Calculated degree of spin polarisation near the Fermi level and net spin moment per atom for crystals of three elements

We calculated degree of spin polarisation near the Fermi level and net spin moment per atom for 10 crystals of three elements. The method was TPSS, and the program was VASP. The crystal structures were relaxed beforehand with PBEsol. The mean atomic mass column is derived from the formula alone.

| crystal | structure | degree of spin polarisation (%) | mean atomic mass (u) | net moment per atom (μB) |
|---|---|---|---|---|
| HfVS4 | P-4m2 | 77.5 | 60 | 0.2 |
| Fe3RuSn4 | R3 | 59.0 | 93 | 0.6 |
| CoNi2Pd | P-6m2 | 70.7 | 71 | 0.8 |
| Co6NiRu | Pm | 48.8 | 64 | 1.3 |
| Fe2CoNi | Pmmm | 55.0 | 57 | 1.8 |
| BaTi3O6 | P4/mmm | 53.1 | 38 | 0.2 |
| ZrFeH2 | Cmmm | 12.0 | 37 | 0.2 |
| Co6NiRh | Pm | 63.4 | 64 | 1.4 |
| ZnCo3C | Pm-3m | 54.6 | 51 | 0.2 |
| MnInO3 | P6_3/mmc | 19.7 | 44 | 0.8 |

- HfVS4 has the highest degree of spin polarisation near the Fermi level in the table, at 77.5 %. ZrFeH2 has the lowest, at 12.0 %.
- As a tendency, a higher mean atomic mass goes with a higher degree of spin polarisation near the Fermi level.
- Fe3RuSn4 and HfVS4 go against the tendency. The mean atomic mass is higher for Fe3RuSn4, at 93 u against 60 u. Its degree of spin polarisation near the Fermi level is still lower, at 59.0 % against 77.5 %.
- Co6NiRu likewise runs against the tendency when compared with Fe2CoNi. The mean atomic mass of Co6NiRu is 64 u, which is higher than the 57 u of Fe2CoNi. Its degree of spin polarisation near the Fermi level, however, is 48.8 % and thus lower than 55.0 %.